**Calculated formation energy and net spin moment per atom for crystals that contain palladium**

VASP calculations with PBEsol gave the formation energy and net spin moment per atom of the 10 crystals that contain palladium set out in the table. The mean atomic mass is not a calculated result. It follows directly from the formula.

| crystal | structure | formation energy (eV/atom) | net moment per atom (μB) | mean atomic mass (u) |
|---|---|---|---|---|
| FePdSn4 | I422 | −0.2117 | 0.19 | 106.2 |
| MnFe2Ni12Pd | R-3m | −0.0436 | 0.99 | 61.1 |
| Fe2PdPt5 | I4/mmm | −0.1676 | 1.07 | 149.2 |
| MnFe2Ni5Pd4 | P4mm | −0.0633 | 1.17 | 73.8 |
| MnFe2Pd8Pt | Pmm2 | −0.1369 | 1.11 | 101.1 |
| FeCo2Pd3 | Cm | 0.0406 | 1.26 | 82.2 |
| FeNi4Pd2Pt | Pmm2 | −0.0309 | 0.78 | 87.3 |
| FePd3B4 | Pm | −0.1444 | 0.12 | 52.3 |
| Fe3Co2Ni6Pd | Pm | −0.0143 | 1.25 | 62.0 |
| Fe6NiPd | P4/mmm | 0.0780 | 2.10 | 62.5 |

Net spin moment per atom runs from 0.12 μB for FePd3B4 up to 2.10 μB for Fe6NiPd. Formation energy and net spin moment per atom broadly go together here: a higher formation energy usually comes with a larger net spin moment per atom.

FeNi4Pd2Pt goes against this: its formation energy is higher than that of MnFe2Pd8Pt (−0.0309 eV/atom against −0.1369 eV/atom), yet its net spin moment per atom is smaller (0.78 μB against 1.11 μB). The 5 crystals that contain nickel have a mean net spin moment per atom of 1.26 μB, against 0.75 μB for the others.